The table lists the density of states near the Fermi level and work function of 6 films with (001) faces. All values come from calculations with optB88-vdW in CP2K 2026.2. The geometries rest on a prior relaxation with r2SCAN, a different method from the one used for the values.

```
crystal        crystal structure    film  DOS within 0.2 eV of the Fermi level (states/eV per atom)  work function (eV)
HfMo2Si6(001)               C222  19.5 Å                                                        0.4               4.482
NbC(001)               rock salt  11.1 Å                                                        0.4               4.152
AuSn4(001)                  Ccce   9.8 Å                                                        0.4               4.449
PdAs2(001)                  Pa-3   9.0 Å                                                        0.5               5.092
RhSn(001)                  P2_13  10.3 Å                                                        0.5               4.642
Rh(001)                      fcc  13.2 Å                                                        1.4               5.429
```

The work function and the density of states near the Fermi level mostly rise together: a larger work function usually comes with a higher density of states near the Fermi level. Rh(001) shows the largest work function in the table, at 5.429 eV, while NbC(001) shows the smallest work function, at 4.152 eV.